**Calculated defect formation energy and maximum shift of a host atom for fluorine interstitials**

All 10 fluorine interstitials in the table were run with PET-MAD-S 1.6 in UPET 0.3.1, and the columns give defect formation energy and maximum shift of a host atom.

```
crystal	crystal structure	defect	defect formation energy (eV)	max. shift of a host atom (Å)
MoB4	Immm	F interstitial, cell of 26 atoms	1.931	0.76
BaCuAs	P6_3/mmc	F interstitial, cell of 25 atoms	-4.026	0.37
PbSe	rock salt	F interstitial, cell of 33 atoms	-2.827	0.32
Al2SbP	R3m	F interstitial, cell of 29 atoms	-3.412	0.35
VInC2	R3m	F interstitial, cell of 29 atoms	-1.062	0.29
Sc2InN3	P-3m1	F interstitial, cell of 25 atoms	0.928	0.32
ScAs	rock salt	F interstitial, cell of 33 atoms	-2.081	0.25
TaSiC2	P6_3mc	F interstitial, cell of 33 atoms	-1.769	0.17
Ge4Te3S	Cm	F interstitial, cell of 33 atoms	-2.685	0.48
In2CdSe4	P-42m	F interstitial, cell of 29 atoms	-2.215	0.22
```

The F interstitial in MoB4 has the largest maximum shift of a host atom here (0.76 Å), and the F interstitial in TaSiC2 the smallest (0.17 Å). For these crystals, knowing the defect formation energy tells you little about the maximum shift of a host atom.